The data set contains 9 films that contain gallium. For each, the surface energy, ionisation energy and electron affinity were calculated with PBE, using GPAW 26.7.0.

| crystal | crystal structure | film | surface energy (J/m²) | ionisation energy (eV) | electron affinity (eV) |
|---|---|---|---|---|---|
| AlGaInP3(11-20) | P3m1 | 4.0 Å | 0.59 | 5.63 | 3.5 |
| GaBAs2(11-20) | R3m | 14.9 Å | 0.34 | 4.55 | 4.4 |
| AlGa2SbAs2(010) | Cm | 8.4 Å | 0.54 | 4.93 | 4.0 |
| GaInAsN(11-20) | P3m1 | 7.4 Å | -0.04 | 4.59 | 4.3 |
| GaInSbAs(010) | Pmm2 | 15.4 Å | 0.40 | 4.43 | 4.3 |
| GaSb(001) | Pa-3 | 7.5 Å | 0.31 | 4.40 | 4.0 |
| AlGa2Sb3(100) | Imm2 | 4.4 Å | 0.40 | 4.94 | 3.8 |
| GaBSb2(11-20) | R3m | 6.1 Å | 0.34 | 4.04 | 4.0 |
| AlGaInSb3(11-20) | P3m1 | 6.7 Å | 0.45 | 4.73 | 4.5 |

AlGaInP3(11-20) shows the highest surface energy in the set, 0.59 J/m², while GaInAsN(11-20) shows the lowest, -0.04 J/m². In general, a higher surface energy is accompanied by a higher ionisation energy, with some exceptions. One case that departs from this is GaBSb2(11-20), whose surface energy of 0.34 J/m² exceeds the -0.04 J/m² of GaInAsN(11-20), while its ionisation energy of 4.04 eV is lower than the 4.59 eV of GaInAsN(11-20). Separating the 4 crystals that contain aluminium from the others gives mean values of the surface energy of 0.49 J/m² and 0.27 J/m², respectively.